Fermi velocity, density of states near the Fermi level and density across crystals that contain bismuth

The table lists the Fermi velocity, density of states near the Fermi level and density of 9 crystals that contain bismuth, calculated with PBEsol in GPAW.

```
crystal	structure	mean Fermi velocity (×10⁵ m/s)	DOS within 0.2 eV of the Fermi level (states/eV per atom)	density (g/cm³)
CuBiS2	P3m1	3.9	0.54	6.178
MgNiBi	half-Heusler	6.8	0.48	8.245
YPbBi2	P4/mmm	7.2	0.56	10.363
LiCuBi	half-Heusler	7.5	0.45	7.552
MgAgBi	half-Heusler	8.4	0.21	7.778
GeBiTe2	R-3m	9.8	0.48	7.827
PdBi	rock salt	10.7	0.51	11.726
Ag2Bi	R-3m	10.7	0.31	10.952
AuBi3	P4/mmm	10.8	0.47	11.373
```

Among the crystals listed, PdBi has the highest density (11.726 g/cm³) and CuBiS2 the lowest (6.178 g/cm³). In general, the density is higher where the Fermi velocity is higher, although the trend is not strict. The tendency does not hold for LiCuBi and MgNiBi. Although LiCuBi has a higher Fermi velocity (7.5 ×10⁵ m/s, against 6.8 ×10⁵ m/s for MgNiBi), its density of 7.552 g/cm³ is lower than the 8.245 g/cm³ of MgNiBi.